Calculated values (PBEsol+SOC, FLEUR MaX-R8.1) of the densities of states near the Fermi level for 11 crystals that contain aluminium follow. Structures had been relaxed with PBEsol before these calculations. Mean atomic mass comes from the formula alone, not from the calculations.

```json
[
  {"crystal": "TaNbAl6 (P4/mmm)", "DOS within 0.2 eV of the Fermi level (states/eV per atom)": 0.1, "mean atomic mass (u)": 54.5},
  {"crystal": "LiAlPtSn (F-43m)", "DOS within 0.2 eV of the Fermi level (states/eV per atom)": 0.2, "mean atomic mass (u)": 86.9},
  {"crystal": "LiAlAg2 (Heusler)", "DOS within 0.2 eV of the Fermi level (states/eV per atom)": 0.3, "mean atomic mass (u)": 62.4},
  {"crystal": "Al2Au (antifluorite)", "DOS within 0.2 eV of the Fermi level (states/eV per atom)": 0.3, "mean atomic mass (u)": 83.6},
  {"crystal": "ScAl3 (Cu3Au type)", "DOS within 0.2 eV of the Fermi level (states/eV per atom)": 0.3, "mean atomic mass (u)": 31.5},
  {"crystal": "Al2Pt (antifluorite)", "DOS within 0.2 eV of the Fermi level (states/eV per atom)": 0.4, "mean atomic mass (u)": 83.0},
  {"crystal": "LaAl2Ag (P4/nmm)", "DOS within 0.2 eV of the Fermi level (states/eV per atom)": 0.4, "mean atomic mass (u)": 75.2},
  {"crystal": "AlIn (CsCl type)", "DOS within 0.2 eV of the Fermi level (states/eV per atom)": 0.5, "mean atomic mass (u)": 70.9},
  {"crystal": "ZrTaAl2 (P4/mmm)", "DOS within 0.2 eV of the Fermi level (states/eV per atom)": 0.6, "mean atomic mass (u)": 81.5},
  {"crystal": "TaAl2W (P4/mmm)", "DOS within 0.2 eV of the Fermi level (states/eV per atom)": 0.6, "mean atomic mass (u)": 104.7},
  {"crystal": "TiTaAl2 (P4/mmm)", "DOS within 0.2 eV of the Fermi level (states/eV per atom)": 0.7, "mean atomic mass (u)": 70.7}
]
```

Density of states near the Fermi level ranges from 0.1 states/eV per atom for TaNbAl6 to 0.7 states/eV per atom for TiTaAl2. Knowing the mean atomic mass of a crystal in this table says little about its density of states near the Fermi level.